**Point defects in crystals that contain nickel: distance to the site's neighbours and density of states near the Fermi level**

Each row gives distance to the site's neighbours and density of states near the Fermi level for one of 8 point defects in crystals that contain nickel. The values come from PBE calculations in Quantum ESPRESSO.

\begin{tabular}{lrrrr}
\hline
crystal & crystal structure & defect & mean distance to neighbours (Å) & DOS within 0.4 eV of the Fermi level (states/eV per atom) \\
\hline
Al3Ni2 & P-3m1 & Ga-doped, cell of 30 atoms & 2.440 & 0.292 \\
Ni & fcc & Pt-doped, cell of 27 atoms & 2.541 & 1.513 \\
NiPtSi2 & Pmn2\_1 & 25\% Fe & 2.565 & 0.304 \\
Co2NiSi6 & P-3m1 & 16.7\% Ge & 2.593 & 0.265 \\
CoNiTe2 & P-3m1 & 8.33\% Sb & 2.639 & 0.801 \\
Ni2Ge & P6\_3/mmc & 8.33\% Cd & 2.641 & 0.607 \\
NiIr11 & P-6m2 & 9.09\% Cu & 2.701 & 1.262 \\
Al3Ni & R-3m & 16.7\% Cd & 2.761 & 0.438 \\
\hline
\end{tabular}

Al3Ni with 16.7% Cd and Ga-doped Al3Ni2 mark the two ends of the distance to the site's neighbours range. The value is 2.761 Å for Al3Ni with 16.7% Cd and 2.440 Å for Ga-doped Al3Ni2. Knowing the distance to the site's neighbours of a crystal here says little about its density of states near the Fermi level.